## Calculated minimum direct gaps of crystals that contain oxygen

This section turns to 10 crystals that contain oxygen, whose minimum direct gaps were computed with LDA as implemented in SIESTA and are listed in the table that follows. The geometries were not relaxed anew here, but taken from an earlier relaxation with PBEsol. It should be kept in mind that the mean atomic mass is determined by the formula and is not an outcome of the calculations.

| crystal | structure | mean atomic mass (u) | minimum direct gap (eV) |
|---|---|---|---|
| TaVO5 | Pmc2_1 | 44.6 | 1.338 |
| Ba2LiInO4 | P4/mmm | 57.6 | 1.836 |
| NbVO5 | Cm | 32.0 | 1.940 |
| Ca2ZrGeO6 | Amm2 | 34.0 | 3.097 |
| ZrAl2PbO6 | Imm2 | 44.8 | 3.101 |
| NbGaO4 | C2/m | 37.8 | 3.706 |
| BaMoO4 | I4_1/a | 49.5 | 3.906 |
| AlGaO3 | R32 | 28.9 | 4.108 |
| HfSiO4 | P2 | 45.1 | 4.612 |
| YAlO3 | R-3c | 32.8 | 5.087 |

Of all the crystals listed, YAlO3 shows the largest minimum direct gap (5.087 eV), while the smallest minimum direct gap belongs to TaVO5 (1.338 eV). No clear relation between the mean atomic mass and the minimum direct gap emerges from these results.

The 3 crystals that contain aluminium have a mean minimum direct gap of 4.099 eV, while the remaining ones have a mean of 2.919 eV. TaVO5 and ZrAl2PbO6 share almost the same mean atomic mass (44.6 u as against 44.8 u), and yet the minimum direct gap of TaVO5, 1.338 eV, stands clearly apart from the 3.101 eV of ZrAl2PbO6.